**Calculated band gaps for crystals of space group P2_13 that contain selenium**

The rows hold 6 crystals of space group P2_13 that contain selenium. Their band gaps are calculated values, obtained with PBE in GPAW. Unlike the other values, mean atomic mass is taken directly from the formula.

```
crystal   mean atomic mass (u)  band gap (eV)
Na3BiSe3                    74           1.85
Na3SbSe3                    61           2.02
NiAsSe                      71           0.00
PtSnSe                     131           0.38
PdSeS                       72           0.00
NiSnSe                      85           0.00
```

No clear link between mean atomic mass and band gap appears here.